The band gaps reported here for 19 crystals of two elements are calculated values. I obtained them with B3LYP, as implemented in PySCF, and list them in the table. For the geometries, I used structures relaxed beforehand with a different method, PBEsol. The mean atomic mass column requires no calculation, as it is determined by the formula of each crystal.

```
crystal    structure  mean atomic mass (u)  band gap (eV)
Si5C3          P-43m                  22.1           0.00
RbCl       rock salt                  60.5           6.63
BaS        rock salt                  84.7           3.60
SiGe           P-3m1                  50.4           1.78
CdO         wurtzite                  64.2           1.24
BaSe       rock salt                 108.2           3.24
SrS        rock salt                  59.8           4.26
TiO2        P4_2/mnm                  26.6           3.59
CuBr     zinc blende                  71.7           1.88
PbS        rock salt                 119.6           1.45
ZnTe        wurtzite                  96.5           2.66
HgTe        wurtzite                 164.1           0.50
Si5Sn3          Pmm2                  62.1           0.96
AlSb     zinc blende                  74.4           2.49
KBr        CsCl type                  59.5           5.64
ZnSe        wurtzite                  72.2           2.72
Cs2Se       P6_3/mmc                 114.9           3.52
GaAs        wurtzite                  72.3           1.46
AlSb        wurtzite                  74.4           2.22
```

The band gap ranges from 0.00 eV for Si5C3 to 6.63 eV for RbCl. Knowing the band gap of a crystal here gives no clear indication of its mean atomic mass.